Minimum direct gap and electron affinity for a set of films that contain oxygen

This table gives the minimum direct gap and electron affinity of 9 films that contain oxygen. The figures were calculated, using RPBE within VASP 6.6.1. Structural relaxation was carried out earlier with PBEsol and not repeated for these calculations.

| crystal | crystal structure | film | minimum direct gap (eV) | electron affinity (eV) |
|---|---|---|---|---|
| TaAlO4(010) | C2/c | 5.0 Å | 3.5 | 3.3 |
| ScAlO3(11-20) | R3c | 7.6 Å | 3.8 | 2.6 |
| HfO2(010) | P2_1/c | 7.8 Å | 1.7 | 1.8 |
| SiO2(0001) | P3_221 | 7.3 Å | 3.8 | 4.6 |
| Cu2O(111) | Pn-3m | 9.8 Å | 0.6 | 4.0 |
| Mg3ZnO4(010) | C2/m | 6.0 Å | 1.6 | 3.0 |
| ZrO2(110) | I4_1/amd | 5.6 Å | 4.0 | 2.5 |
| YTaO4(010) | P2_1/c | 4.9 Å | 4.5 | 3.0 |
| MgO(10-10) | P6_3/mmc | 18.1 Å | 3.2 | 1.9 |

Across the table, the electron affinity does not follow the minimum direct gap in any clear way. The largest electron affinity in the table belongs to SiO2(0001), at 4.6 eV, and the smallest to HfO2(010), at 1.8 eV.